Calculations with LDA in CP2K supplied the defect formation energy and density of states near the Fermi level shown below for 9 point defects in crystals that contain aluminium.

```
crystal    crystal structure                                              defect  defect formation energy (eV)  DOS within 0.4 eV of the Fermi level (states/eV per atom)
Al2InPN2                P3m1                         P vacancy, cell of 23 atoms                         2.272                                                        0.1
Al3Ga3PN5               P3m1           N vacancy (site 5 of 5), cell of 35 atoms                         3.856                                                        0.2
AlAg                    R-3m                   Ag interstitial, cell of 33 atoms                         2.470                                                        0.3
ScAl3             Cu3Au type                        Sc vacancy, cell of 31 atoms                         2.680                                                        0.3
Al                       fcc                    O interstitial, cell of 28 atoms                        -3.981                                                        0.4
MgAl2                  P-3m1                        Al vacancy, cell of 26 atoms                         0.825                                                        0.4
Al3Ga2                  Immm                 Al-on-Ga antisite, cell of 35 atoms                         0.019                                                        0.4
TiAl4Cu                I-4m2                    N interstitial, cell of 25 atoms                        -0.902                                                        0.4
Zr6Al2Fe               P-62m  Al-on-Zr antisite (14-fold site), cell of 27 atoms                        -0.315                                                        1.0
```

Crystals with a higher defect formation energy tend to have a lower density of states near the Fermi level, although the relation is not strict. One exception is the Sc vacancy in ScAl3: its defect formation energy of 2.680 eV is higher than the 2.272 eV of the P vacancy in Al2InPN2, but its density of states near the Fermi level, 0.3 states/eV per atom, is higher than that of the P vacancy in Al2InPN2, 0.1 states/eV per atom.

Only neutral defects are treated, and the energies refer to atoms exchanged with the pure elements.